We calculate the work function and density of states near the Fermi level of 14 films with (010) faces with PBE, using SIESTA, and collect the results below.

```
crystal         crystal structure                     film  work function (eV)  DOS within 0.2 eV of the Fermi level (states/eV per atom)
ZrHfH4(010)                  C2/m                    7.0 Å                2.16                                                       0.36
Ti3MoN2(010)                 Imm2                    4.2 Å                2.77                                                       0.94
BeAlInNi3(010)                  –  12 Å, In at the surface                3.72                                                       0.56
TiTaAl3Ag(010)               Amm2                    6.0 Å                3.92                                                       0.60
TiMo(010)                    Cmmm                    7.0 Å                4.12                                                       1.28
WSiGe(010)                   Cmmm                    8.1 Å                4.30                                                       0.47
NiSi(010)                    Pmmn                    4.9 Å                4.37                                                       0.54
Fe3CoNiPt(010)               Amm2                    3.7 Å                4.37                                                       1.22
TaW(010)                     Cmmm                   11.5 Å                4.43                                                       0.82
NiPdSi2(010)               P2_1/m                    6.8 Å                4.50                                                       0.39
Ta2AsP(010)                  Imm2                    6.8 Å                4.50                                                       0.49
NiPtSiGe(010)              P2_1/m                    5.3 Å                4.52                                                       0.51
W3Mo(010)                    Immm                    6.8 Å                4.54                                                       0.89
NiPdSiGe(010)              Pmn2_1                   11.5 Å                4.57                                                       0.54
```

The work function gives no useful indication of the density of states near the Fermi level here.